# Table of Debye temperature, bulk modulus and Young's modulus for crystals that contain vanadium

We look at 11 crystals that contain vanadium in this table. The Debye temperature, bulk modulus and Young's modulus were calculated with PBEsol, using the unnamed plane-wave code.

| crystal | elastic Debye temperature (K) | bulk modulus (GPa) | Young's modulus (GPa) |
|---|---|---|---|
| HfVN2 (R3m) | 413.29 | 199.05 | 188.77 |
| V3Pd2 (I4/mmm) | 370.25 | 200.23 | 168.82 |
| V7Pt (Im-3m) | 408.45 | 221.39 | 195.65 |
| VPd2 (Immm) | 410.84 | 223.19 | 243.51 |
| ThV2H2 (P6/mmm) | 281.24 | 125.80 | 93.28 |
| VWB4 (Pmmm) | 758.83 | 322.49 | 500.30 |
| Ta2VN3 (Amm2) | 683.22 | 351.25 | 610.98 |
| Mg2VO3 (Immm) | 816.14 | 172.36 | 290.27 |
| TiV2C2 (R-3m) | 763.77 | 239.07 | 354.10 |
| V6Mo (R-3) | 382.20 | 209.57 | 143.96 |
| NbVC (I-4m2) | 464.62 | 204.11 | 192.08 |

Compare the bulk modulus with the Young's modulus. On the whole, a higher bulk modulus comes with a higher Young's modulus. Compare V6Mo with Mg2VO3. The bulk modulus is 209.57 GPa for V6Mo and 172.36 GPa for Mg2VO3. By the tendency, you would expect the opposite of what we find: the Young's modulus of V6Mo is lower, 143.96 GPa against 290.27 GPa.